This table collects calculated mean nearest-neighbour distance and band gap for 9 crystals of four elements, obtained with BLYP in Quantum ESPRESSO 7.5. The column for mean atomic mass follows from the formula of each crystal and does not depend on the calculations.

| crystal | structure | mean nearest-neighbour distance (Å) | band gap (eV) | mean atomic mass (u) |
|---|---|---|---|---|
| NaScTeS | R3m | 2.829 | 0.78 | 56.9 |
| Cd3HgSeS3 | P3m1 | 2.646 | 0.00 | 89.1 |
| ZnCd3SeS3 | P3m1 | 2.553 | 0.82 | 72.2 |
| HfTi2CN2 | P-3m1 | 2.196 | 0.00 | 52.4 |
| Mg2HfTiO6 | Fm-3m | 2.128 | 1.18 | 37.1 |
| GaInCu2O4 | P-3m1 | 1.944 | 0.28 | 47.0 |
| ScGaCu2O4 | P-3m1 | 1.930 | 0.78 | 38.2 |
| AlGaCu2O4 | P-3m1 | 1.921 | 1.15 | 36.0 |
| LaNbSi2O8 | I-4m2 | 1.767 | 2.17 | 34.7 |

For the 5 crystals that contain oxygen, the mean band gap comes to 1.11 eV. The remaining crystals have a mean of 0.40 eV. The mean atomic mass and the band gap tend to move in opposite directions: a higher mean atomic mass usually goes with a smaller band gap. ZnCd3SeS3 goes against this tendency: its mean atomic mass is higher than that of GaInCu2O4 (72.2 u against 47.0 u), yet its band gap is larger (0.82 eV against 0.28 eV). These calculations do not show whether all of these crystals can be made, and some of them exist only on paper.